Calculated distance to the site's neighbours and substitution energy for point defects in crystals that contain phosphorus

The table below lists the distance to the site's neighbours and substitution energy of 16 point defects in crystals that contain phosphorus, which I calculated with r2SCAN in GPAW.

| crystal | crystal structure | defect | mean distance to neighbours (Å) | substitution energy (eV) |
|---|---|---|---|---|
| B3AsP2 | Pmm2 | Be-doped, cell of 24 atoms | 2.0862 | 1.07 |
| InP | zinc blende | Ir-doped, cell of 32 atoms | 2.2841 | 1.88 |
| CaCuP | P6_3/mmc | Si-doped, cell of 24 atoms | 2.3253 | 1.62 |
| Al2PN | P3m1 | Ge-doped, cell of 36 atoms | 2.3453 | 2.59 |
| Al2In2AsP3 | Pm | Si-doped, cell of 32 atoms | 2.4840 | 2.02 |
| Al3As2P | I-4m2 | Ge-doped, cell of 30 atoms | 2.4888 | 2.33 |
| BeCdGe2P4 | I-4 | Hg-doped, cell of 40 atoms | 2.5050 | 0.59 |
| CdGeP2 | I-42d | Se-doped, cell of 32 atoms | 2.5230 | 2.62 |
| Ir2P | antifluorite | Te-doped, cell of 24 atoms | 2.5355 | 2.98 |
| Al6As5P | Pm | Mg-doped, cell of 24 atoms | 2.5423 | 1.04 |
| AlIn2AsP2 | P3m1 | Si-doped, cell of 24 atoms | 2.5514 | 1.66 |
| Nb4As3P | C2 | W-doped, cell of 32 atoms | 2.5776 | 1.63 |
| AlGeP | P3m1 | Pb-doped, cell of 24 atoms | 2.6043 | 1.13 |
| Al3AsPN | P3m1 | Te-doped, cell of 24 atoms | 2.6052 | 1.77 |
| Zn2PBr | P3m1 | Te-doped, cell of 36 atoms | 2.6140 | 0.66 |
| TaNbP4 | Cm | Sn-doped, cell of 36 atoms | 2.9157 | 4.62 |

I see no clear relation between substitution energy and distance to the site's neighbours in this table. I get the highest substitution energy for Sn-doped TaNbP4, at 4.62 eV, and the lowest substitution energy for Hg-doped BeCdGe2P4, at 0.59 eV.